# Calculated net spin moment per atom, density of states near the Fermi level, work function and surface energy for films with (101) faces

The table below lists net spin moment per atom, density of states near the Fermi level, work function and surface energy for 7 films with (101) faces. All values are calculated, using PBE in SIESTA 5.4.2.

```json
[
  {"crystal": "FeNi(101)", "crystal structure": "P4/mmm", "film": "12.3 Å", "net moment per atom (μB)": 1.70, "DOS within 0.2 eV of the Fermi level (states/eV per atom)": 0.80, "work function (eV)": 4.577, "surface energy (J/m²)": 2.50},
  {"crystal": "NiPt(101)", "crystal structure": "P4/mmm", "film": "13.0 Å", "net moment per atom (μB)": 0.57, "DOS within 0.2 eV of the Fermi level (states/eV per atom)": 1.57, "work function (eV)": 5.099, "surface energy (J/m²)": 1.95},
  {"crystal": "LaMn2Si2(101)", "crystal structure": "I4/mmm", "film": "7.5 Å", "net moment per atom (μB)": 0.95, "DOS within 0.2 eV of the Fermi level (states/eV per atom)": 0.81, "work function (eV)": 4.176, "surface energy (J/m²)": 1.68},
  {"crystal": "KNi2S2(101)", "crystal structure": "I4/mmm", "film": "11.0 Å", "net moment per atom (μB)": 0.28, "DOS within 0.2 eV of the Fermi level (states/eV per atom)": 0.96, "work function (eV)": 4.070, "surface energy (J/m²)": 0.45},
  {"crystal": "CrSb2(101)", "crystal structure": "I4/mcm", "film": "8.6 Å", "net moment per atom (μB)": 0.84, "DOS within 0.2 eV of the Fermi level (states/eV per atom)": 0.77, "work function (eV)": 4.254, "surface energy (J/m²)": 0.62},
  {"crystal": "CuRh2(101)", "crystal structure": "I4/mcm", "film": "5.5 Å", "net moment per atom (μB)": 0.16, "DOS within 0.2 eV of the Fermi level (states/eV per atom)": 1.77, "work function (eV)": 4.656, "surface energy (J/m²)": 1.80},
  {"crystal": "CaCo2As2(101)", "crystal structure": "I4/mmm", "film": "3.7 Å", "net moment per atom (μB)": 0.00, "DOS within 0.2 eV of the Fermi level (states/eV per atom)": 0.73, "work function (eV)": 4.406, "surface energy (J/m²)": 1.06}
]
```

There is a rough trend. A larger work function mostly comes with a higher surface energy. Compare NiPt(101) with FeNi(101). NiPt(101) has a larger work function (5.099 eV against 4.577 eV). Its surface energy, though, is lower: 1.95 J/m² against 2.50 J/m². The surface energy ranges from 0.45 J/m² for KNi2S2(101) to 2.50 J/m² for FeNi(101).